### Minimum direct gaps of crystals of four elements

We calculate the minimum direct gaps of 13 crystals of four elements with TPSS in VASP 6.6.1, and the following table reports the results. The crystal structures used here come from an earlier relaxation with r2SCAN. The formula of each crystal fixes its mean atomic mass, so this column is not a computed result.

```
crystal             mean atomic mass (u)  minimum direct gap (eV)
Mg4SiGeO8 (P3m1)                      23                    4.242
ZrHfGe2O8 (P2)                        45                    3.305
ZrHfSnO6 (P3m1)                       54                    3.238
ZrHf2GeO8 (P2/m)                      54                    2.776
La2LuAlO6 (C2/m)                      58                    4.063
Ba2MgWO6 (Fm-3m)                      58                    2.913
Ba2ScTaO6 (P4/mmm)                    60                    1.310
HfCd4SnO8 (P2/m)                      62                    1.064
Ba2TiPbO6 (Amm2)                      63                    1.376
Hf2NbIrO8 (Cmm2)                      64                    0.821
ScNbPb2O6 (P4/mmm)                    65                    1.465
HfTiPb2O6 (P4/mmm)                    74                    1.698
MgAg2SnSe4 (I-42m)                    84                    0.240
```

- As a rule, though not without exception, the crystals with the larger minimum direct gap show the lower mean atomic mass.
- HfTiPb2O6 and HfCd4SnO8 depart from the trend. With a minimum direct gap of 1.698 eV, HfTiPb2O6 exceeds HfCd4SnO8 (1.064 eV), yet the mean atomic mass of HfTiPb2O6, 74 u, is higher than that of HfCd4SnO8, 62 u.
- If we separate the 3 crystals that contain germanium from the rest, their mean minimum direct gap is 3.441 eV, against 1.819 eV for the remainder.